Data set of band gaps for crystals that contain chlorine

For 13 crystals that contain chlorine, the table reports the band gaps. These are calculated values: ABINIT 10.8.3 was used with PBE+D3 throughout. All crystal structures in this set come from an earlier relaxation with PBE. Please keep in mind that the mean atomic mass follows from the formula alone and did not come out of the calculations.

```
crystal               mean atomic mass (u)  band gap (eV)
LiCl (zinc blende)                    21.2            6.0
LiCl (rock salt)                      21.2            6.3
LiCl (wurtzite)                       21.2            5.9
LiCl (CsCl type)                      21.2            4.4
CsRbMg2Cl6 (P-6m2)                    48.0            5.0
BaHCl (P4/nmm)                        57.9            3.5
Rb2InAgCl6 (Fm-3m)                    60.6            1.0
CsRbInAgCl6 (F-43m)                   65.4            1.0
Cs2InAgCl6 (Fm-3m)                    70.1            1.0
Cs2Sr2Br3Cl3 (P-4m2)                  78.7            4.5
Cs2Sn2Br3Cl3 (P-4m2)                  84.9            0.8
Cs2Ba2Br3Cl3 (P-4m2)                  88.7            4.1
Cs2Pb2Br3Cl3 (P-4m2)                 102.6            2.0
```

LiCl (rock salt) has the largest band gap in this set, 6.3 eV, while Cs2Sn2Br3Cl3 has the smallest, 0.8 eV. As a general tendency, the band gap is smaller where the mean atomic mass is higher. Not every pair follows the trend. Cs2Ba2Br3Cl3, whose mean atomic mass is higher than that of Rb2InAgCl6 (88.7 u versus 60.6 u), has a band gap of 4.1 eV, which is larger than the 1.0 eV found for Rb2InAgCl6. Averaged over the 3 crystals that contain indium, the band gap is 1.0 eV. For the remaining crystals the mean is 4.2 eV.